Calculated density, mean nearest-neighbour distance and band gap for a set of crystals of space group I-43m

Here we give the density, mean nearest-neighbour distance and band gap for 12 crystals of space group I-43m. These are calculated values, obtained with PBE in VASP.

| crystal | density (g/cm³) | mean nearest-neighbour distance (Å) | band gap (eV) |
|---|---|---|---|
| Na3CoO3 | 2.64 | 2.03 | 0.695 |
| Ca4Al6SO12 | 2.41 | 1.90 | 3.727 |
| Zn8Cu5 | 7.97 | 2.55 | 0.000 |
| Ca4Al6O13 | 2.52 | 1.88 | 3.944 |
| Na3SbSe4 | 3.89 | 2.74 | 0.968 |
| Zn8Co5 | 8.16 | 2.50 | 0.000 |
| In | 6.83 | 3.18 | 0.000 |
| Mg4Al6SO12 | 2.51 | 1.84 | 4.083 |
| Tl3AsSe4 | 6.47 | 2.71 | 0.738 |
| Tl3SbS4 | 5.84 | 2.69 | 1.438 |
| Na3SbO3 | 3.56 | 2.17 | 3.095 |
| Zn8Au5 | 11.96 | 2.67 | 0.000 |

Where the band gap is larger, the density is usually lower. The trend has exceptions. Tl3SbS4 has a larger band gap than Na3CoO3 (1.438 eV against 0.695 eV), yet its density, 5.84 g/cm³, is higher than that of Na3CoO3, 2.64 g/cm³. For the other crystals the mean density is 4.07 g/cm³, whereas the 3 crystals that contain zinc average 9.36 g/cm³. The densities here are likely slightly too low, because PBE usually gives volumes slightly larger than measured.